Below, 12 crystals of space group R-3m that contain oxygen are compared by their density, volume per atom and minimum direct gap, each calculated with r2SCAN+D3(BJ) as implemented in VASP 6.6.1.

```
crystal	density (g/cm³)	volume per atom (Å³)	minimum direct gap (eV)
LiAlO2	3.5	7.845	7.9
ScHO2	3.2	9.996	4.9
ZrO2	5.4	12.556	4.6
KLaO2	4.8	18.295	4.2
RbLaO2	5.5	19.491	3.9
MgZnO2	5.4	9.384	3.8
LaAgO2	6.0	19.173	3.4
AlAgO2	6.4	10.870	3.3
GaAgO2	7.3	11.891	2.3
KBiO2	6.8	17.138	2.1
Cs2O	4.7	32.908	2.1
Tl2O	10.3	22.889	0.9
```

The highest density in the table belongs to Tl2O (10.3 g/cm³), and the lowest to ScHO2 (3.2 g/cm³). Broadly, crystals with a larger minimum direct gap tend to have a lower density. Still, there are departures from the trend, such as RbLaO2 and Cs2O. Here RbLaO2 has the larger minimum direct gap, at 3.9 eV against 2.1 eV, while its density is higher, at 5.5 g/cm³ against 4.7 g/cm³.